Maximum zone-centre phonon frequency without LO shift, mean nearest-neighbour distance and band gap of crystals that contain sulfur

We calculated the maximum zone-centre phonon frequency without LO shift, mean nearest-neighbour distance and band gap of 10 crystals that contain sulfur with PBE+D3, using CP2K, and list them in the table. The mean atomic mass needs no calculation of the crystal, since it follows from the formula alone.

```
crystal             mean atomic mass (u)  max. phonon at Γ, no LO shift (cm⁻¹)  mean nearest-neighbour distance (Å)  band gap (eV)
Bi3Te2S (P-3m1)                      152                                 204.5                                 3.02           0.00
Hg2TeS (P3m1)                        140                                 236.2                                 2.64           0.00
HgPbS2 (R3m)                         118                                 235.6                                 2.79           0.54
HgS (zinc blende)                    116                                 175.6                                 2.57           0.00
Cd3TeSeS (P3m1)                       96                                 262.5                                 2.63           0.00
LaS (rock salt)                       85                                 262.0                                 2.92           0.00
Ag2S (Pn-3m)                          83                                 373.0                                 2.34           1.52
GePbCS (P3m1)                         81                                 650.9                                 2.31           0.00
Cd3Bi2S2Cl8 (C2/m)                    74                                 340.5                                 2.63           2.58
ZnS (zinc blende)                     49                                 276.7                                 2.34           2.09
```

Crystals with a higher mean atomic mass tend to have a lower maximum zone-centre phonon frequency without LO shift. Not every pair fits, however. Compared with HgS, Hg2TeS has the higher mean atomic mass, 140 u against 116 u, and still its maximum zone-centre phonon frequency without LO shift of 236.2 cm⁻¹ is higher than the 175.6 cm⁻¹ of HgS. Ag2S and ZnS likewise break the trend: Ag2S has the higher mean atomic mass (83 u against 49 u), yet its maximum zone-centre phonon frequency without LO shift of 373.0 cm⁻¹ is higher than the 276.7 cm⁻¹ found for ZnS. Averaged over the 3 crystals that contain mercury, the maximum zone-centre phonon frequency without LO shift comes to 215.8 cm⁻¹. For the remaining crystals the mean is 338.6 cm⁻¹.

With PBE+D3, band gaps generally come out smaller than measured, so these values should be read with that in mind.